## Table of mean nearest-neighbour distance, density and band gap for crystals that contain arsenic

The following table contains the mean nearest-neighbour distance, density and band gap of 10 crystals that contain arsenic. These values were obtained by calculation with PBEsol0, run in VASP.

\begin{tabular}{lrrrr}
\hline
crystal & structure & mean nearest-neighbour distance (Å) & density (g/cm³) & band gap (eV) \\
\hline
In6AsN5 & P31m & 2.1739 & 6.9 & 1.1 \\
GaInCdSiAs4 & I-4 & 2.4238 & 5.4 & 1.8 \\
B4As3N & P-43m & 1.8245 & 5.2 & 1.6 \\
Be2SiSnSb2As2 & P1 & 2.3479 & 5.1 & 1.3 \\
B2AsN & P-4m2 & 1.7626 & 4.9 & 1.3 \\
Be2SiSnAs4 & I-4 & 2.2948 & 4.8 & 1.9 \\
B4AsN3 & P-43m & 1.6774 & 4.4 & 2.2 \\
Sc6AsN5 & P31m & 2.1192 & 3.7 & 3.4 \\
MgSiAs2 & I-42d & 2.4049 & 3.7 & 2.3 \\
Al6AsN5 & P31m & 1.9253 & 3.6 & 4.7 \\
\hline
\end{tabular}

The band gap and the density generally moved in opposite directions: a larger band gap mostly went with a lower density. One exception was GaInCdSiAs4, whose band gap of 1.8 eV was larger than the 1.3 eV of B2AsN, while its density, 5.4 g/cm³, was higher than that of B2AsN, 4.9 g/cm³. Of the crystals in the table, In6AsN5 had the highest density, at 6.9 g/cm³, and Al6AsN5 the lowest, at 3.6 g/cm³.

The calculations said nothing about whether all of these crystals could be made. Several of them had only been proposed on paper.